# Table of transverse speed of sound, lattice parameter a and Young's modulus for crystals with the zinc-blende structure

The following table gives calculated transverse speed of sound, lattice parameter a and Young's modulus for 8 crystals with the zinc-blende structure. The calculations used AM05 as implemented in SIESTA.

```
crystal  transverse speed of sound (km/s)  a (Å)  Young's modulus (GPa)
HgS                                   1.6  5.944                   53.7
InSb                                  2.0  6.568                   54.9
InAs                                  2.2  6.141                   68.2
InP                                   2.6  5.921                   83.7
AlP                                   4.5  5.489                  116.8
InN                                   2.7  5.029                  130.0
GaP                                   3.6  5.472                  133.2
BP                                    7.3  4.551                  359.2
```

Of all entries, the highest transverse speed of sound belongs to BP (7.3 km/s) and the lowest transverse speed of sound to HgS (1.6 km/s). Where the transverse speed of sound is higher, the Young's modulus is usually higher too. AlP has a higher transverse speed of sound than InN (4.5 km/s against 2.7 km/s), yet its Young's modulus is lower, at 116.8 GPa against 130.0 GPa. In the series InN 2.7 km/s, InP 2.6 km/s, InAs 2.2 km/s, InSb 2.0 km/s, where one element moves down its group of the periodic table, the transverse speed of sound falls at each step.